### Table of minimum direct gaps for crystals that contain germanium

This entry gives the calculated minimum direct gaps for 8 crystals that contain germanium, obtained with WC in Quantum ESPRESSO 7.5. The geometries rest on a prior relaxation with PBEsol, a different method from the one used for the values. The formula gives the mean atomic mass directly. It is not an outcome of the calculations.

```
crystal,mean atomic mass (u),minimum direct gap (eV)
GeO2 (P3_221),34.88,3.420
ZrGeO4 (R-3m),37.98,2.060
ZrGeO4 (P-4m2),37.98,1.084
GeSnO4 (Cmmm),42.56,0.869
Cs2GePbCl6 (Fm-3m),75.84,1.211
Si2GeO6 (C222),24.98,4.466
ZrTi2GeO8 (Cmm2),32.30,1.595
Si3Ge3N8 (P-6),29.59,3.141
```

- The table places Si2GeO6 at the top in minimum direct gap with 4.466 eV and GeSnO4 at the bottom with 0.869 eV.
- A larger minimum direct gap generally goes along with a lower mean atomic mass in this table, although the trend is not strict.
- Against the trend, the mean atomic mass of GeO2 is higher than that of ZrTi2GeO8, 34.88 u against 32.30 u, although its minimum direct gap is larger, 3.420 eV against 1.595 eV.